## Crystals that contain thorium: mean nearest-neighbour distance, Debye temperature and Poisson's ratio

The table holds the mean nearest-neighbour distance, Debye temperature and Poisson's ratio of 17 crystals that contain thorium. All values are my own calculations with PBEsol, run in the unnamed code.

```
crystal       structure  mean nearest-neighbour distance (Å)  elastic Debye temperature (K)  Poisson's ratio
Th3Na        Cu3Au type                                 3.50                            160           0.3019
ThSc             P4/mmm                                 3.35                            208           0.2788
ThSbTe           P4/nmm                                 3.18                            211           0.3065
ThAs          CsCl type                                 3.12                            241           0.3082
ThAsTe           P4/nmm                                 3.08                            237           0.2921
Th2SiGeTe2       P4/mmm                                 3.05                            268           0.2526
Th3LaZn2           Fmm2                                 3.01                            185           0.3175
ThAg2            P6/mmm                                 2.93                            226           0.3170
ThSbS            P4/nmm                                 2.86                            271           0.2764
ThOs2       cubic Laves                                 2.86                            171           0.4324
ThRh2       cubic Laves                                 2.82                            263           0.3597
ThSi               Pnma                                 2.80                            249           0.3191
ThCo2       cubic Laves                                 2.66                            248           0.3793
Th4SeS3O4          I4mm                                 2.58                            348           0.2937
ThCu2Ge2         P4/nmm                                 2.56                            304           0.3155
Th2GaH4          I4/mcm                                 2.20                            362           0.2480
ThCo2H2          P6/mmm                                 1.93                            290           0.3876
```

The Debye temperature ranges from 160 K for Th3Na to 362 K for Th2GaH4. There is a tendency for the Debye temperature to be lower in crystals whose mean nearest-neighbour distance is larger, but it does not hold for every pair.

An exception I find is ThAs, whose mean nearest-neighbour distance (3.12 Å) is larger than that of ThOs2 (2.86 Å) while its Debye temperature (241 K) is higher than that of ThOs2 (171 K). ThSbS and ThCo2 are another exception: ThSbS has the larger mean nearest-neighbour distance (2.86 Å against 2.66 Å), yet its Debye temperature is higher (271 K against 248 K). A similar mean nearest-neighbour distance does not mean a similar Debye temperature here: ThOs2 has 2.86 Å and 171 K, ThRh2 has 2.82 Å and 263 K.